### Data set: density and mean nearest-neighbour distance of crystals of space group Cmmm

We calculate the density and mean nearest-neighbour distance of 7 crystals of space group Cmmm with PET-OMat-S, running UPET, and collect the results in this table. Unlike the other columns, the mean atomic mass follows from the formula rather than from the calculations.

| crystal | density (g/cm³) | mean nearest-neighbour distance (Å) | mean atomic mass (u) |
|---|---|---|---|
| Al8CoCuRh2 | 4.6 | 2.499 | 45 |
| Mn2Co2N | 7.8 | 1.899 | 48 |
| HfNbO4 | 7.4 | 2.079 | 56 |
| Fe7Ni | 8.2 | 2.451 | 56 |
| RuSnS4 | 4.6 | 2.400 | 58 |
| TbNi4Si | 8.6 | 2.444 | 70 |
| Ta2AlCo4Ag | 11.3 | 2.544 | 92 |

The data show a tendency for the density to follow the mean atomic mass, so crystals with a higher mean atomic mass mostly show a higher density. RuSnS4 and Mn2Co2N run against this tendency: RuSnS4 has the higher mean atomic mass (58 u against 48 u), yet its density is lower (4.6 g/cm³ against 7.8 g/cm³). RuSnS4 is less dense than Mn2Co2N despite its heavier atoms. The reason is the volume per atom, 20.885 Å³ for RuSnS4 against 10.234 Å³ for Mn2Co2N.